### The density and volume per atom of crystals of space group I4/mmm

I used SevenNet with SevenNet-0 to calculate the density and volume per atom for 14 crystals of space group I4/mmm. The table gives the values I obtained.

| crystal | density (g/cm³) | volume per atom (Å³) |
|---|---|---|
| Sc2AlN3 | 4.162 | 10.566 |
| LuC2 | 8.579 | 12.838 |
| RbKLa2Sn4O12 | 6.368 | 13.940 |
| Hf4Co4Si7 | 9.101 | 13.943 |
| Nd2PdO4 | 7.466 | 14.580 |
| WGe2 | 11.744 | 15.511 |
| HfAl3 | 6.265 | 17.191 |
| EuNi2Ge2 | 8.007 | 17.197 |
| NdPd2Si2 | 7.637 | 17.971 |
| In2CdAg5 | 9.387 | 19.490 |
| BaMn2As2 | 6.288 | 20.970 |
| La2TeO2 | 6.417 | 22.637 |
| TlCu2Te2 | 7.778 | 25.051 |
| BaAg2Se2 | 6.669 | 25.447 |

As far as this table shows, the volume per atom does not follow the density in any obvious way. In this report, density is calculated as the mean atomic mass in u divided by the volume per atom in Å³, multiplied by 1.6605 to obtain g/cm³. Although the density of RbKLa2Sn4O12 (6.368 g/cm³) hardly differs from that of BaMn2As2 (6.288 g/cm³), the volume per atom is 13.940 Å³ in one case and 20.970 Å³ in the other.